**Densities for a set of crystals that contain oxygen**

Calculations with VASP at the PBE level have now been completed for 9 crystals that contain oxygen, and the table gives their densities. Unlike the other columns, the mean atomic mass comes from the formula and not from the calculations.

```
crystal  structure  density (g/cm³)  mean atomic mass (u)
K3OF         Pm-3m             1.87                    30
ZnGeO2       P-4m2             4.87                    43
Li2WO3      P6/mmm             7.89                    41
TaPbO4      P4/mmm            10.48                    75
IrO      CsCl type            15.57                   104
TiO2            Pc             4.13                    27
CO       CsCl type             3.00                    14
Ga2Cd3O      P-6m2             7.08                    82
Tb2GeO        I4/m             8.14                   102
```

Among these crystals, IrO has the highest density (15.57 g/cm³) and K3OF the lowest (1.87 g/cm³). Looking across the table, mean atomic mass and density tend to rise together, although the trend is not strict. The trend does not hold for K3OF and TiO2. Although K3OF has the higher mean atomic mass (30 u against 27 u), its density is lower: 1.87 g/cm³ against 4.13 g/cm³. Volume per atom decides the comparison here: 26.99 Å³ for K3OF against 10.70 Å³ for TiO2. Density is mean atomic mass divided by this volume, so K3OF ends up less dense even though its atoms are heavier.